The following table holds results for 8 films that contain nickel, namely their mean nearest-neighbour distance, density of states near the Fermi level and work function. These were computed with PBE in VASP 6.6.1.

\begin{tabular}{lrrrrr}
\hline
crystal & crystal structure & film & mean nearest-neighbour distance (Å) & DOS within 0.2 eV of the Fermi level (states/eV per atom) & work function (eV) \\
\hline
MgNiBi(110) & half-Heusler & 6.7 Å & 2.649 & 0.7 & 4.110 \\
CoNi3B2(110) & Fmm2 & 5.4 Å & 2.035 & 0.9 & 4.806 \\
BaNiCuAs2(100) & I-4m2 & 4.2 Å & 2.492 & 0.6 & 4.415 \\
Ni2Ge3(10-10) & P-3m1 & 7.0 Å & 2.349 & 0.6 & 4.409 \\
Hf2NiRu(110) & P4/mmm & 4.5 Å & 2.561 & 0.7 & 3.854 \\
Al2NiPt(100) & Pmn2\_1 & 6.2 Å & 2.472 & 0.5 & 4.680 \\
SrNi2As2(100) & I4/mmm & 8.3 Å & 2.478 & 0.7 & 4.004 \\
ZrNi(010) & Cmcm & 10.0 Å & 2.639 & 0.9 & 3.607 \\
\hline
\end{tabular}

The work function mostly runs against the mean nearest-neighbour distance, so that a larger mean nearest-neighbour distance tends to come with a smaller work function. This does not hold for MgNiBi(110) and Hf2NiRu(110). Although MgNiBi(110) has the larger mean nearest-neighbour distance of the two (2.649 Å against 2.561 Å), its work function is larger, at 4.110 eV against 3.854 eV. The two ends of the mean nearest-neighbour distance column are MgNiBi(110), whose value of 2.649 Å is the largest, and CoNi3B2(110), whose value of 2.035 Å is the smallest.